### Calculated change in volume per atom and distance to the site's neighbours for point defects in crystals that contain gallium

This table gives calculated values of the change in volume per atom and distance to the site's neighbours for 10 point defects in crystals that contain gallium, obtained with r2SCAN in GPAW.

```
crystal,crystal structure,defect,change in volume (%),mean distance to neighbours (Å)
Al2GaAs3,P3m1,11.1% Si,-0.06,2.4113
GaAlAs2,P3m1,8.33% Ge,0.38,2.5218
MgGa2SnAs4,I-42m,"Hg-doped, cell of 40 atoms",1.02,2.6424
AlGa3SbAs3,Pm,"Ge-doped, cell of 32 atoms",1.03,2.5434
AlGa2Sb2As,Imm2,"Te-doped, cell of 30 atoms",1.03,2.7327
Ga3PN2,P6_3mc,25% C,1.04,2.0143
Ga3InN4,P3m1,16.7% Ge,1.30,1.9673
GaBP2,R3m,25% Cd,1.49,2.3888
AlGaInAs3,Imm2,16.7% Se,2.91,2.6468
AlGa3S6,R3,"Pb-doped, cell of 30 atoms",3.75,2.7540
```

Pb-doped AlGa3S6 has the largest distance to the site's neighbours in the table (2.7540 Å). The smallest distance to the site's neighbours is found for Ga3InN4 with 16.7% Ge (1.9673 Å). Sorted by distance to the site's neighbours, the crystals show no systematic order in change in volume per atom. Compare Al2GaAs3 with 11.1% Si and GaBP2 with 25% Cd. Their distances to the site's neighbours, 2.4113 Å and 2.3888 Å, are close, while their changes in volume per atom, −0.06 % and 1.49 %, differ markedly.